## Comparison of maximum zone-centre phonon frequency without LO shift, Poisson's ratio and elastic constant C11 across crystals of space group R-3m that contain chlorine

The values of maximum zone-centre phonon frequency without LO shift, Poisson's ratio and elastic constant C11 shown here for 8 crystals of space group R-3m that contain chlorine come from rev-vdW-DF2 calculations carried out in VASP.

| crystal | max. phonon at Γ, no LO shift (cm⁻¹) | Poisson's ratio | C11 (GPa) |
|---|---|---|---|
| HgCl2 | 210.13 | 0.41 | 41.94 |
| CoCl2 | 255.99 | 0.32 | 63.97 |
| CdCl2 | 222.67 | 0.30 | 54.91 |
| ZnCl2 | 251.19 | 0.29 | 76.62 |
| MnCl2 | 246.45 | 0.29 | 65.75 |
| FeCl2 | 273.77 | 0.28 | 74.86 |
| NiCl2 | 261.00 | 0.28 | 99.25 |
| MgCl2 | 342.89 | 0.26 | 73.03 |

The maximum zone-centre phonon frequency without LO shift ranges from 210.13 cm⁻¹ for HgCl2 up to 342.89 cm⁻¹ for MgCl2. A higher maximum zone-centre phonon frequency without LO shift tends to go with a lower Poisson's ratio, although not in every case. Comparing CoCl2 and MnCl2 shows an exception. The maximum zone-centre phonon frequency without LO shift is higher for CoCl2 (255.99 cm⁻¹) than for MnCl2 (246.45 cm⁻¹). The Poisson's ratio, however, is higher for CoCl2 (0.32) than for MnCl2 (0.29).